**Crystals that contain fluorine: volume per atom, band gap and density**

I ran 11 crystals that contain fluorine through GPAW at the LDA level. The table gives their volume per atom, band gap and density. I didn't calculate the mean atomic mass. It's taken from the formula of each crystal.

| crystal | mean atomic mass (u) | volume per atom (Å³) | band gap (eV) | density (g/cm³) |
|---|---|---|---|---|
| Ag2F (CdI2 type) | 78.2 | 13.70 | 0.0 | 9.5 |
| Hg3PbF8 (Pm-3m) | 80.1 | 14.13 | 1.7 | 9.4 |
| Cu2Ag2PF (P4mm) | 65.5 | 14.44 | 0.0 | 7.5 |
| CaAgTeF (P4/nmm) | 73.6 | 19.19 | 1.4 | 6.4 |
| BaCuSF (P4/nmm) | 63.0 | 17.78 | 1.4 | 5.9 |
| CsAlF4 (P4/mmm) | 39.3 | 14.19 | 7.1 | 4.6 |
| RbF (rock salt) | 52.2 | 20.42 | 5.7 | 4.2 |
| CaClF (half-Heusler) | 31.5 | 18.26 | 6.0 | 2.9 |
| Li4ClF3 (Pm-3m) | 15.0 | 10.02 | 7.5 | 2.5 |
| BeF2 (P6_222) | 15.7 | 11.96 | 7.9 | 2.2 |
| Li2HF (C2/m) | 8.5 | 7.77 | 4.8 | 1.8 |

The mean band gap is 0.5 eV for the 3 crystals that contain silver. For all others it is 5.3 eV. There is a rough inverse trend. A larger band gap mostly comes with a lower density. It doesn't hold for every pair. CsAlF4 has a band gap of 7.1 eV and Li2HF one of 4.8 eV. Still, the density of CsAlF4 (4.6 g/cm³) is higher than that of Li2HF (1.8 g/cm³).